The following 11 crystals of space group Imm2 were calculated with PBE0@PBE in GPAW. The table gives their band gaps. The crystal structures were relaxed with PBEsol before these calculations. The column for mean atomic mass is derived from the formula of each crystal and involves no calculation.

| crystal | mean atomic mass (u) | band gap (eV) |
|---|---|---|
| Mg2Hg3Te5 | 129 | 1.74 |
| MgZnHgTe3 | 112 | 2.12 |
| Ga3SbAs2 | 80 | 1.33 |
| BaSrPb2O6 | 74 | 1.45 |
| Zn3Se2S | 64 | 3.33 |
| Si3Ge7 | 59 | 1.55 |
| Al2InAsP2 | 51 | 2.54 |
| Al5As4P | 47 | 2.70 |
| AlGaIn2O6 | 42 | 4.47 |
| HfSi2SnO8 | 40 | 5.51 |
| P3N5 | 20 | 4.85 |

Of the crystals in the table, HfSi2SnO8 has the largest band gap, at 5.51 eV, and Ga3SbAs2 has the smallest band gap, at 1.33 eV. As a rule, the mean atomic mass falls as the band gap rises, although individual crystals deviate. One exception is Mg2Hg3Te5 compared with Ga3SbAs2. Its band gap of 1.74 eV exceeds the 1.33 eV of Ga3SbAs2, while its mean atomic mass of 129 u is higher than the 80 u of Ga3SbAs2. Splitting the table, the 3 crystals that contain oxygen give a mean band gap of 3.81 eV and the others a mean of 2.52 eV.